Here is a table of 6 sheets that contain selenium with their band gap, electron affinity and ionisation energy, all calculated with HSE03 in VASP 6.6.1. For the structures themselves, a relaxation with PBE+D3(BJ) was done first, and these calculations start from it.

```
crystal            form  band gap (eV)  electron affinity (eV)  ionisation energy (eV)
GeSnSe2S2      2 layers            0.7                   5.423                    6.15
GeSn3Se8   single layer            0.9                   5.392                    6.27
Bi2Se3         3 layers            0.7                   5.093                    5.77
InSe           3 layers            1.4                   4.424                    5.78
MoSe2          4 layers            1.2                   4.038                    5.24
Sc2CdSe4   single layer            1.9                   3.880                    5.75
```

If you compare electron affinities and ionisation energies, the crystals with the larger electron affinities mostly also have the higher ionisation energies. The trend does not hold everywhere. GeSnSe2S2 has a larger electron affinity than GeSn3Se8 (5.423 eV vs. 5.392 eV), and still its ionisation energy (6.15 eV) is lower than that of GeSn3Se8 (6.27 eV). The highest ionisation energy in the table belongs to GeSn3Se8 (6.27 eV), and the lowest to MoSe2 (5.24 eV).